**Calculated degree of spin polarisation near the Fermi level, density of states near the Fermi level and net spin moment per atom of crystals of space group P4/mmm**

The table below lists the degree of spin polarisation near the Fermi level, density of states near the Fermi level and net spin moment per atom of 18 crystals of space group P4/mmm, all calculated with LDA in FLEUR MaX-R8.1. The structures used here come from an earlier relaxation with PBEsol, a different method from the one used for the values.

<table>
<tr><th>crystal</th><th>degree of spin polarisation (%)</th><th>DOS within 0.2 eV of the Fermi level (states/eV per atom)</th><th>net moment per atom (μB)</th></tr>
<tr><td>Ta2MnFe</td><td>49.85</td><td>0.71</td><td>0.2</td></tr>
<tr><td>Ti2MnFe</td><td>17.66</td><td>0.76</td><td>0.1</td></tr>
<tr><td>Fe2CoNi</td><td>74.70</td><td>1.26</td><td>1.9</td></tr>
<tr><td>FePd6Pt</td><td>16.91</td><td>1.23</td><td>0.6</td></tr>
<tr><td>MnAl</td><td>38.82</td><td>0.60</td><td>1.1</td></tr>
<tr><td>Fe6AuPt</td><td>29.74</td><td>1.22</td><td>1.9</td></tr>
<tr><td>CoPd3</td><td>49.97</td><td>1.67</td><td>0.7</td></tr>
<tr><td>Fe2Ni5Pt</td><td>58.90</td><td>0.89</td><td>1.2</td></tr>
<tr><td>Fe4Co3Pt</td><td>54.83</td><td>0.85</td><td>2.0</td></tr>
<tr><td>Ta2FeRu</td><td>35.50</td><td>0.75</td><td>0.3</td></tr>
<tr><td>FeNiAu2</td><td>76.20</td><td>1.46</td><td>0.9</td></tr>
<tr><td>Co5NiCu2</td><td>66.52</td><td>1.20</td><td>1.0</td></tr>
<tr><td>FePdPt2</td><td>41.19</td><td>1.27</td><td>1.0</td></tr>
<tr><td>Fe4CoPt5</td><td>37.65</td><td>0.87</td><td>1.5</td></tr>
<tr><td>Fe5Co2Ni3</td><td>17.34</td><td>1.27</td><td>1.4</td></tr>
<tr><td>GdIn5Rh</td><td>35.06</td><td>0.45</td><td>1.0</td></tr>
<tr><td>Co2PtSi3</td><td>11.92</td><td>0.87</td><td>0.0</td></tr>
<tr><td>MnFe5Co4</td><td>27.02</td><td>1.13</td><td>2.0</td></tr>
</table>

As far as this table goes, the degree of spin polarisation near the Fermi level and the density of states near the Fermi level seem to be unrelated. No crystal in the table has a density of states near the Fermi level above that of CoPd3, which comes to 1.67 states/eV per atom, and none falls below that of GdIn5Rh, at 0.45 states/eV per atom. Ti2MnFe and Fe5Co2Ni3 have almost the same degree of spin polarisation near the Fermi level, 17.66 % and 17.34 %, yet their density of states near the Fermi level differs clearly: 0.76 states/eV per atom against 1.27 states/eV per atom.